What follows is a table of 11 point defects in crystals that contain titanium. The change in volume per atom and density of states near the Fermi level given for each were calculated in the unnamed plane-wave code with PBEsol.

| crystal | crystal structure | defect | change in volume (%) | DOS within 0.4 eV of the Fermi level (states/eV per atom) |
|---|---|---|---|---|
| Ti2SiGe | C2/m | Sb-doped, cell of 28 atoms | 3.1 | 0.658 |
| Ti4O5 | I4/m | Cd-doped, cell of 36 atoms | 2.3 | 0.406 |
| Ti2NbSi2 | P4/mbm | Zr-doped, cell of 30 atoms | 1.4 | 0.504 |
| Ti2Si3Ge | C222 | Al-doped, cell of 24 atoms | 1.1 | 0.399 |
| TiIr3 | Cu3Au type | Hf-doped, cell of 32 atoms | 1.0 | 0.728 |
| Ti10Si3Ge3 | P-62m | Ga-doped, cell of 32 atoms | 0.5 | 0.712 |
| HfTi3Si4 | Pm | Sc-doped, cell of 32 atoms | 0.2 | 0.398 |
| TiAu | P4/nmm | 25% Ag | −0.1 | 0.596 |
| TiB | Pnma | W-doped, cell of 32 atoms | −0.5 | 0.487 |
| ZrTiSn2 | Pmn2_1 | As-doped, cell of 32 atoms | −1.0 | 0.558 |
| Ti4HgPbC2 | P-6m2 | Ga-doped, cell of 32 atoms | −1.6 | 0.483 |

Between the density of states near the Fermi level and the change in volume per atom no clear relation can be seen in this table. The density of states near the Fermi level spans a range from 0.398 states/eV per atom for Sc-doped HfTi3Si4 up to 0.728 states/eV per atom for Hf-doped TiIr3.